# On the density and lattice parameter a of crystals with the cubic Laves structure

For 15 crystals with the cubic Laves structure, the density and lattice parameter a were calculated with PBE in VASP, and the results are collected in the following table.

```json
[
  {"crystal": "ZrHf2", "density (g/cm³)": 10.7, "a (Å)": 8.229},
  {"crystal": "Cs2Cu", "density (g/cm³)": 2.6, "a (Å)": 11.906},
  {"crystal": "TiTa2", "density (g/cm³)": 11.9, "a (Å)": 7.712},
  {"crystal": "V2H", "density (g/cm³)": 4.3, "a (Å)": 6.805},
  {"crystal": "In2O", "density (g/cm³)": 5.7, "a (Å)": 8.292},
  {"crystal": "BeAs2", "density (g/cm³)": 4.7, "a (Å)": 7.672},
  {"crystal": "Tl2Cl", "density (g/cm³)": 7.4, "a (Å)": 9.276},
  {"crystal": "PdGe2", "density (g/cm³)": 7.7, "a (Å)": 7.565},
  {"crystal": "GaIr2", "density (g/cm³)": 15.1, "a (Å)": 7.371},
  {"crystal": "BiAs2", "density (g/cm³)": 8.5, "a (Å)": 8.231},
  {"crystal": "Ag2Pt", "density (g/cm³)": 13.0, "a (Å)": 7.490},
  {"crystal": "ZnIn2", "density (g/cm³)": 6.0, "a (Å)": 8.656},
  {"crystal": "ZnAg2", "density (g/cm³)": 8.1, "a (Å)": 7.745},
  {"crystal": "CoC2", "density (g/cm³)": 5.8, "a (Å)": 5.739},
  {"crystal": "Nb2Si", "density (g/cm³)": 6.5, "a (Å)": 7.578}
]
```

Of all entries, the lattice parameter a of Cs2Cu is the largest, with 11.906 Å. The lattice parameter a of CoC2 is the smallest, with 5.739 Å. The lattice parameter a and the density do not appear to be related in any clear way for the crystals listed here.